# Computed density of states near the Fermi level and change in volume per atom across magnesium-doped crystals

For 13 magnesium-doped crystals I computed the density of states near the Fermi level and change in volume per atom with PBE in VASP, and the results are collected in the table below.

| crystal | crystal structure | defect | DOS within 0.4 eV of the Fermi level (states/eV per atom) | change in volume (%) |
|---|---|---|---|---|
| MnGa4 | Im-3m | Mg-doped, cell of 30 atoms | 0.423 | 3.71 |
| Ca2ZnSi2Ge | Pmm2 | Mg-doped, cell of 24 atoms | 0.344 | 2.24 |
| Si7C | Amm2 | Mg-doped, cell of 32 atoms | 0.150 | 1.19 |
| HfTiC2 | R-3m | Mg-doped, cell of 28 atoms | 0.245 | 1.15 |
| HfTiSi4 | F222 | Mg-doped, cell of 36 atoms | 0.364 | 1.15 |
| AgInTe2 | R3m | Mg-doped, cell of 28 atoms | 0.212 | 1.06 |
| Ga3Sb2As | P3m1 | Mg-doped, cell of 24 atoms | 0.141 | 0.81 |
| ScTiN2 | Pmmn | Mg-doped, cell of 32 atoms | 0.259 | 0.43 |
| ScTi3N4 | Pm-3m | Mg-doped, cell of 32 atoms | 0.362 | 0.36 |
| AlGa3As2N2 | P3m1 | Mg-doped, cell of 32 atoms | 0.164 | −0.15 |
| RuBiO3 | R3c | Mg-doped, cell of 30 atoms | 0.690 | −0.69 |
| In3Sb2P | P3m1 | Mg-doped, cell of 24 atoms | 0.159 | −1.11 |
| Si5C | C2/m | Mg-doped, cell of 24 atoms | 0.157 | −1.69 |

There is no obvious connection between the change in volume per atom and the density of states near the Fermi level across these crystals. Of all the entries, Mg-doped MnGa4 shows the largest change in volume per atom (3.71 %) and Mg-doped Si5C the smallest (−1.69 %).